### Density of states near the Fermi level and degree of spin polarisation near the Fermi level across crystals of two elements

We ran optB86b-vdW calculations in VASP on 12 crystals of two elements, and the table shows the resulting density of states near the Fermi level and degree of spin polarisation near the Fermi level. Before these calculations, all structures were relaxed with PBEsol.

| crystal | structure | DOS within 0.2 eV of the Fermi level (states/eV per atom) | degree of spin polarisation (%) |
|---|---|---|---|
| Cr2Se3 | R-3 | 0.2 | 88.67 |
| MnAu2 | I4/mmm | 0.3 | 4.95 |
| Fe3Sn | P6_3/mmc | 0.6 | 13.13 |
| Fe3Ge | P6_3/mmc | 0.7 | 29.21 |
| VSn2 | P6_222 | 0.7 | 28.80 |
| Co4Pd3 | C2/m | 1.0 | 70.06 |
| FePd3 | R-3m | 1.0 | 24.28 |
| ThNi5 | P6/mmm | 1.1 | 21.06 |
| Fe3Ni | Cu3Au type | 1.5 | 14.24 |
| ThCo5 | P6/mmm | 1.6 | 65.28 |
| Ni3Pt | Cu3Au type | 1.6 | 59.01 |
| RuRe | CsCl type | 1.8 | 5.53 |

- No clear trend links the degree of spin polarisation near the Fermi level to the density of states near the Fermi level in the data shown here.
- Of all the crystals in the table, RuRe has the highest density of states near the Fermi level at 1.8 states/eV per atom, while Cr2Se3 has the lowest at 0.2 states/eV per atom.
- If we separate out the 3 crystals that contain nickel, their mean density of states near the Fermi level is 1.4 states/eV per atom, against 0.9 states/eV per atom for the remainder of the table.